Computed defect formation energy and outward shift of the neighbours across point defects in crystals that contain potassium

The table below lists the defect formation energy and outward shift of the neighbours of 7 point defects in crystals that contain potassium, all calculated with MACE-MPA-0 in MACE 0.3.16.

| crystal | crystal structure | defect | defect formation energy (eV) | mean outward shift of neighbours (Å) |
|---|---|---|---|---|
| K4ZnP2 | R-3m | P vacancy, cell of 27 atoms | 2.34 | -0.40 |
| KMgBi | P4/nmm | Bi vacancy, cell of 23 atoms | 2.50 | -0.08 |
| KNbO3 | Amm2 | K vacancy, cell of 29 atoms | 3.67 | 0.03 |
| K2NbSbO6 | Pmm2 | O vacancy (site 5 of 5), cell of 39 atoms | 2.54 | 0.11 |
| KBiS2 | R-3m | Bi-on-S antisite, cell of 28 atoms | 2.25 | 0.15 |
| KIr4O8 | I4/m | Ir vacancy, cell of 25 atoms | 1.16 | 0.16 |
| K4AgAuSb2 | C2/m | Sb-on-Au antisite, cell of 32 atoms | 0.90 | 0.47 |

At the upper end of the defect formation energy range is the K vacancy in KNbO3, with 3.67 eV. At the lower end is the Sb-on-Au antisite in K4AgAuSb2, with 0.90 eV. As a rule of thumb for this set, the larger the outward shift of the neighbours, the lower the defect formation energy, with some exceptions. The trend does not hold for the K vacancy in KNbO3 and the P vacancy in K4ZnP2. The K vacancy in KNbO3 has a larger outward shift of the neighbours than the P vacancy in K4ZnP2 (0.03 Å and -0.40 Å). Its defect formation energy of 3.67 eV is still higher than the 2.34 eV of the P vacancy in K4ZnP2. We treat the defects as neutral and take the pure elements as the source and sink for added or removed atoms.